Calculated maximum zone-centre phonon frequency without LO shift and elastic constant C13 of crystals that contain aluminium

For this screening we calculated the maximum zone-centre phonon frequency without LO shift and elastic constant C13 of 15 crystals that contain aluminium using PBEsol as implemented in VASP, and the results are collected in the table. The calculations cover every crystal listed, but they don't show whether each one can be made, and some exist only on paper so far.

```
crystal     structure  max. phonon at Γ, no LO shift (cm⁻¹)  C13 (GPa)
Al2GaBN4         P3m1                               1095.29      113.9
AlBAsN            R3m                                862.73       51.4
Sc2AlGaO6       P-6m2                                742.39      144.4
YAlO3             R32                                696.07      122.7
Al2BAs3          P3m1                                627.65       44.4
Al6P5N           P31m                                602.94       51.9
Al2S3            R-3c                                410.66       58.0
MnCr3AlGa        P4mm                                405.08      142.5
ThAl8Pd4       I4/mmm                                397.86       72.4
AlFeMo           I4mm                                366.33      178.9
LaMg2Al3       P6/mmm                                361.65       30.1
AlGaIn4As6       P3m1                                349.36       31.7
AlCoRu           I4mm                                339.69      184.0
BaAlSn          P-6m2                                309.07       19.9
TiAlAg           P3m1                                294.27       67.3
```

The elastic constant C13 does not follow the maximum zone-centre phonon frequency without LO shift in any obvious way here. Averaged over the 3 crystals that contain arsenic, the elastic constant C13 is 42.5 GPa. For the others it is 98.8 GPa. Take Al2S3 and MnCr3AlGa. Their maximum zone-centre phonon frequency without LO shift is almost the same, 410.66 cm⁻¹ and 405.08 cm⁻¹, but the elastic constant C13 comes out clearly different, 58.0 GPa and 142.5 GPa. Among these crystals, AlCoRu has the highest elastic constant C13, at 184.0 GPa, while BaAlSn has the lowest elastic constant C13, at 19.9 GPa.